Calculated elastic constant C11, formation energy and bulk modulus of crystals of space group R3m that contain lead

This entry collects the elastic constant C11, formation energy and bulk modulus of 13 crystals of space group R3m that contain lead. The values are results of PET-OMat-S calculations performed with UPET 0.3.1. The mean atomic mass given in the table is determined by the composition alone and does not derive from the calculations.

```
crystal,C11 (GPa),formation energy (eV/atom),mean atomic mass (u),bulk modulus (GPa)
Si3GePbC5,350,0.362,42,163
Ge4PbC5,304,0.681,56,139
ScTaPd2Pb2,163,-0.267,142,107
SiGePbC,141,0.572,80,71
Si9Pb,137,0.157,46,73
Si7Ge2Pb,129,0.159,55,69
Si4Ge5Pb,108,0.130,68,60
Mn2NiAuPb2,98,0.160,130,74
GdYPt2Pb2,98,-0.815,175,79
SiGe2Pb,77,0.238,95,46
PbSnS3,71,-0.352,84,15
ZnPbSeS,64,-0.562,96,39
CdPb4Te4S,49,-0.403,148,39
```

Of the crystals in the table, Si3GePbC5 has the highest elastic constant C11, at 350 GPa, and CdPb4Te4S the lowest, at 49 GPa. Taken as a whole, the table shows a higher bulk modulus for crystals whose elastic constant C11 is higher. Compare SiGePbC and GdYPt2Pb2: the elastic constant C11 is higher for SiGePbC (141 GPa against 98 GPa), whereas the bulk modulus of SiGePbC is lower (71 GPa against 79 GPa). This does not follow the tendency. Another departure concerns Si7Ge2Pb and Mn2NiAuPb2. Although Si7Ge2Pb possesses the higher elastic constant C11 of the two, 129 GPa as opposed to 98 GPa, its bulk modulus of 69 GPa is lower than that of Mn2NiAuPb2, which is 74 GPa. The 3 crystals that contain carbon have a mean elastic constant C11 of 265 GPa, while the remaining crystals have a mean of 99 GPa.